The following 12 crystals of three elements are listed with their band gaps, as calculated in GPAW with PBE0@PBE. Geometry relaxation was done separately, with PBEsol. The mean atomic mass is not a calculated result. It follows from the formula.

```
crystal      structure  band gap (eV)  mean atomic mass (u)
CaZnF4            Cmmm          8.376                    30
ZnSiO3            Ibam          6.227                    28
MgSiN2          Pna2_1          6.188                    20
Mg2ZnO3           Immm          5.495                    27
Na4AgCl5          Immm          5.031                    38
CdSeO4          Pmn2_1          4.755                    43
Al2AsN              Cm          2.778                    36
Mg2PCl           P-6m2          2.745                    29
Al3SbAs2        Cmc2_1          2.718                    59
Ag4SO            P-43m          2.639                    80
ZrPtGe    half-Heusler          2.078                   120
W3MoSe12            P4          1.383                   100
```

Band gap and mean atomic mass tend to move in opposite directions: where band gap is larger, mean atomic mass is mostly lower. Against the tendency: band gap 8.376 eV for CaZnF4 and 5.495 eV for Mg2ZnO3, mean atomic mass 30 u and 27 u. The mean atomic mass of CaZnF4 is thus higher despite its larger band gap. Compared with Mg2PCl, Na4AgCl5 too has the larger band gap (5.031 eV against 2.745 eV) but a mean atomic mass that is higher (38 u against 29 u). Mean band gap: 6.699 eV for the 3 crystals that contain zinc, 3.368 eV for the rest. Band gap: maximum 8.376 eV (CaZnF4), minimum 1.383 eV (W3MoSe12).